**Table of point defects in crystals that contain hafnium with substitution energy and change in volume per atom**

The table lists substitution energy and change in volume per atom for 19 point defects in crystals that contain hafnium. I calculated all values with SevenNet-l3i5 in SevenNet.

\begin{tabular}{lrrrr}
\hline
crystal & crystal structure & defect & substitution energy (eV) & change in volume (\%) \\
\hline
Zr3Hf2NbN6 & P2/m & O-doped, cell of 24 atoms & -1.192 & 0.17 \\
HfN & rock salt & O-doped, cell of 54 atoms & -1.160 & 0.08 \\
Hf2S & P6\_3/mmc & O-doped, cell of 24 atoms & -0.303 & -1.36 \\
ZrHfAl4C5 & R3m & P-doped, cell of 33 atoms & -0.030 & 3.13 \\
HfTi2NbN4 & P3m1 & Zr-doped, cell of 32 atoms & 0.122 & 1.65 \\
ZrHf2C3 & P-3m1 & Ta-doped, cell of 24 atoms & 0.166 & -1.48 \\
HfMoN2 & P-6m2 & Zr-doped, cell of 36 atoms & 0.209 & 0.17 \\
Hf2Ge & I4/mcm & Ti-doped, cell of 24 atoms & 0.253 & -0.67 \\
HfO2 & Pbca & F-doped, cell of 48 atoms & 0.263 & 0.67 \\
ZrHfC2 & R-3m & Ti-doped, cell of 28 atoms & 0.550 & -1.20 \\
HfPbO3 & Pbam & In-doped, cell of 40 atoms & 0.686 & -0.47 \\
SrHfO3 & I4/mcm & Zr-doped, cell of 40 atoms & 0.811 & 0.42 \\
Hf2Mn & Fd-3m & Mg-doped, cell of 24 atoms & 1.262 & 2.90 \\
HfTiN2 & P4/mmm & C-doped, cell of 32 atoms & 1.630 & 0.51 \\
Cs2BaHfS4 & P-3m1 & K-doped, cell of 32 atoms & 2.936 & -0.76 \\
Hf2TiCN2 & P-3m1 & Mn-doped, cell of 24 atoms & 3.286 & 0.00 \\
HfTi3C2N2 & P4/mmm & Ru-doped, cell of 32 atoms & 4.003 & -0.14 \\
BaHfN2 & P4/nmm & In-doped, cell of 32 atoms & 4.843 & 0.78 \\
ZrHfSi2O8 & I-4m2 & Sb-doped, cell of 36 atoms & 6.423 & 3.06 \\
\hline
\end{tabular}

Sb-doped ZrHfSi2O8 has the highest substitution energy in the table, 6.423 eV. O-doped Zr3Hf2NbN6 has the lowest, −1.192 eV. There is no obvious link between the substitution energy and the change in volume per atom in these data.

All defects here are neutral. Their energies refer to exchange of atoms with the pure elements.